The table below lists the ionisation energy, minimum direct gap and electron affinity of 7 films with (10-10) faces, as calculated with HSE06 in the unnamed plane-wave code. The crystal structures used in these calculations had previously been relaxed with r2SCAN.

| crystal | crystal structure | film | ionisation energy (eV) | minimum direct gap (eV) | electron affinity (eV) |
|---|---|---|---|---|---|
| AlP(10-10) | wurtzite | 10.0 Å | 6.18 | 2.72 | 3.613 |
| In6SbAs2P3(10-10) | P31m | 13.0 Å | 5.30 | 1.45 | 3.844 |
| Ge(10-10) | P6_3/mmc | 6.9 Å, H-capped | 4.84 | 1.78 | 3.155 |
| GaIn5N6(10-10) | P31m | 15.6 Å | 5.68 | 1.19 | 4.502 |
| CdCN2(10-10) | R-3m | 6.1 Å | 5.89 | 1.61 | 4.283 |
| Sc2InN3(10-10) | P-3m1 | 11.1 Å | 4.01 | 0.92 | 3.178 |
| ThNa2F6(10-10) | P-62m | 20.7 Å | 9.39 | 8.66 | 0.833 |

Among the crystals in the table, ThNa2F6(10-10) has the largest minimum direct gap, at 8.66 eV, while Sc2InN3(10-10) has the smallest, at 0.92 eV. As a rule, those crystals whose ionisation energy is higher also have a minimum direct gap that is larger. Not every pair follows the trend. GaIn5N6(10-10), whose ionisation energy is higher than that of Ge(10-10) (5.68 eV versus 4.84 eV), has a minimum direct gap of 1.19 eV, which is smaller than the 1.78 eV found for Ge(10-10).